# Table of outward shift of the neighbours, defect formation energy and maximum gap near the Fermi level, magnesium vacancies

Calculations with r2SCAN in the unnamed code gave outward shift of the neighbours, defect formation energy and maximum gap near the Fermi level for 15 magnesium vacancies. The results are listed below.

```
crystal,crystal structure,defect,mean outward shift of neighbours (Å),defect formation energy (eV),max. gap near the Fermi level (eV)
Mg2ZnHgO4,Amm2,"Mg vacancy, cell of 31 atoms",0.2,8.14,1.004
MgZnO2,P-4m2,"Mg vacancy, cell of 31 atoms",0.2,8.91,2.303
Ba2MgP2,Ibam,"Mg vacancy, cell of 29 atoms",0.2,2.95,1.125
MgIn2O4,spinel,"Mg vacancy, cell of 27 atoms",0.2,9.52,2.005
Mg3BN3,P4/mmm,"Mg vacancy (5-fold site), cell of 55 atoms",0.2,3.29,1.157
KMgScN2,P-4m2,"Mg vacancy, cell of 39 atoms",0.2,4.75,1.496
RbMgF3,cubic perovskite,"Mg vacancy, cell of 39 atoms",0.1,13.80,8.404
MgCdSiSnO6,R3,"Mg vacancy, cell of 69 atoms",0.1,8.88,3.034
NaMgAs,P4/nmm,"Mg vacancy, cell of 47 atoms",0.1,3.44,1.684
MgSiO3,R3c,"Mg vacancy, cell of 39 atoms",0.1,8.92,5.987
Mg6NiO8,Fm-3m,"Mg vacancy, cell of 29 atoms",0.1,9.22,1.443
Sr2MgWO6,I4/m,"Mg vacancy, cell of 39 atoms",0.1,10.05,3.445
MgCdSeS,P3m1,"Mg vacancy, cell of 35 atoms",0.0,5.85,2.139
Mg3Sb2,P-3m1,"Mg vacancy (6-fold site), cell of 44 atoms",0.0,1.36,0.544
MgZn2Te3,Cm,"Mg vacancy (site 1 of 2), cell of 35 atoms",-0.2,3.81,1.754
```

Crystals with a larger maximum gap near the Fermi level mostly have a higher defect formation energy as well. The Mg vacancy in MgCdSeS does not follow this. Its maximum gap near the Fermi level is larger than that of the Mg vacancy in Mg6NiO8, 2.139 eV against 1.443 eV. Yet its defect formation energy is lower: 5.85 eV against 9.22 eV.